Calculations with r2SCAN in VASP provided the ionisation energy and band gap of the 6 sheets that contain iodine collected in the following table. The crystal structures used in these calculations had previously been relaxed with PBE+D3(BJ).

```
crystal                              form  ionisation energy (eV)  band gap (eV)
InAgI4                           3 layers                   5.799          0.798
HfIN                             3 layers                   5.232          1.208
AsI3                             4 layers                   6.287          2.220
CdI2       turned 180°, I over a deeper I                   6.578          2.752
MnPbI2Cl2                        2 layers                   6.435          2.899
MgIBr                        single layer                   6.462          4.305
```

Of all the entries, CdI2 shows the highest ionisation energy (6.578 eV), while HfIN shows the lowest ionisation energy (5.232 eV). Crystals with a higher ionisation energy generally have a larger band gap as well, although the relation is not strict. InAgI4 and HfIN do not follow the tendency. The ionisation energy is 5.799 eV for InAgI4 and 5.232 eV for HfIN, so higher for InAgI4, while the band gap of InAgI4 (0.798 eV) is smaller than that of HfIN (1.208 eV).